Debye temperature, longitudinal speed of sound and elastic constant C33 of crystals of space group R3m

The values in this table are Debye temperature, longitudinal speed of sound and elastic constant C33 for 13 crystals of space group R3m, calculated in MACE at the MACE-MPA-0 level.

| crystal | elastic Debye temperature (K) | longitudinal speed of sound (km/s) | C33 (GPa) |
|---|---|---|---|
| ZrTi2NbN4 | 664.82 | 8.147 | 380.7 |
| GaInSbAs | 219.54 | 3.810 | 90.9 |
| Li2Ga2CdSn | 222.71 | 3.436 | 62.0 |
| NbGaC2 | 348.66 | 5.096 | 106.0 |
| GdAgS2 | 145.96 | 3.080 | 35.8 |
| TiCoSi2Ge2 | 427.55 | 5.888 | 228.1 |
| Zn4HgSe2S3 | 250.13 | 4.129 | 113.8 |
| CoNi3Ag4 | 299.52 | 4.401 | 195.2 |
| ZnSiN2 | 646.94 | 7.746 | 367.8 |
| NbCrSiC | 483.21 | 6.468 | 271.6 |
| Mn2Hg2SeS3 | 164.44 | 3.243 | 72.4 |
| Mg3CdSiSnO8 | 536.91 | 7.007 | 249.6 |
| YSc2Ga2N5 | 559.64 | 7.111 | 353.0 |

Looking at the elastic constant C33, the range runs from 35.8 GPa for GdAgS2 up to 380.7 GPa for ZrTi2NbN4. The longitudinal speed of sound and the elastic constant C33 broadly move together here. A higher longitudinal speed of sound usually means a higher elastic constant C33, though not in every case. An example that does not fit is Li2Ga2CdSn against Mn2Hg2SeS3: 3.436 km/s against 3.243 km/s in longitudinal speed of sound, but 62.0 GPa against 72.4 GPa in elastic constant C33, so the elastic constant C33 of Li2Ga2CdSn is lower.